# Band gap on the k-point mesh and net spin moment per atom computed for a set of crystals that contain oxygen

This table holds the band gap on the k-point mesh and net spin moment per atom for 15 crystals that contain oxygen. None of it is measured: the numbers were computed with PBE+U, using VASP. Zero stands for any gap under 0.1 eV.

| crystal | gap on the k-point mesh (eV) | net moment per atom (μB) |
|---|---|---|
| Zn2Fe3NiO8 (R-3m) | 0.00 | 1.14 |
| LiMn4InO10 (Pm) | 0.17 | 0.75 |
| Ca3Mn4BiO12 (Pm) | 0.00 | 0.65 |
| La2FeNiO6 (P2_1/c) | 0.00 | 0.60 |
| Ca2EuGe3O9 (P-1) | 0.66 | 0.47 |
| Li3ZnNi4O8 (R-3m) | 0.00 | 0.31 |
| Ca2NiB2O6 (P2_1/c) | 4.08 | 0.18 |
| VCoO2F4 (P3_1) | 1.66 | 0.17 |
| RbNiSO4 (P2_1) | 2.32 | 0.14 |
| Ba2CrAlO5 (Imma) | 2.42 | 0.00 |
| Fe2Co2Bi2O9 (P2_1/c) | 1.40 | 0.00 |
| Mn2AgBiO4 (P4/nmm) | 0.51 | 0.00 |
| Rb2Cr2Al2O7 (P-3m1) | 2.29 | 0.00 |
| Fe2PtO4 (Imma) | 0.98 | 0.00 |
| SrNiGeO4 (Pnma) | 2.94 | 0.00 |

There is a rough trend in the table: a larger band gap on the k-point mesh mostly comes with a smaller net spin moment per atom. Take Ca2NiB2O6 (band gap on the k-point mesh 4.08 eV, net spin moment per atom 0.18 μB) and Fe2Co2Bi2O9 (band gap on the k-point mesh 1.40 eV, net spin moment per atom 0.00 μB). The first has the larger band gap on the k-point mesh, but its net spin moment per atom is larger, which goes against the trend.